The table below covers 7 crystals that contain titanium and gives the density of states near the Fermi level, mean nearest-neighbour distance and density of each. HSEsol+SOC calculations in the unnamed code supply every value.

| crystal | structure | DOS within 0.2 eV of the Fermi level (states/eV per atom) | mean nearest-neighbour distance (Å) | density (g/cm³) |
|---|---|---|---|---|
| TiNb2WC4 | P3m1 | 0.41 | 2.05 | 7.9 |
| TiMoCN | P4mm | 0.39 | 2.10 | 7.3 |
| TiNbCN | P4mm | 0.33 | 2.13 | 6.9 |
| TiNb2SiC4 | P3m1 | 0.31 | 1.98 | 5.1 |
| TiPtSiGe | Pmn2_1 | 0.25 | 2.50 | 9.2 |
| TiNb2GeC4 | P3m1 | 0.20 | 2.02 | 5.7 |
| HfTiCN | P4mm | 0.18 | 2.17 | 9.8 |

A larger mean nearest-neighbour distance generally goes with a higher density in this table. TiNbCN breaks the pattern relative to TiNb2WC4. Its mean nearest-neighbour distance is larger (2.13 Å against 2.05 Å), while its density is lower (6.9 g/cm³ against 7.9 g/cm³). The density ranges from 5.1 g/cm³ for TiNb2SiC4 to 9.8 g/cm³ for HfTiCN. The mean density is 6.4 g/cm³ among the 4 crystals that contain niobium and 8.8 g/cm³ among the others.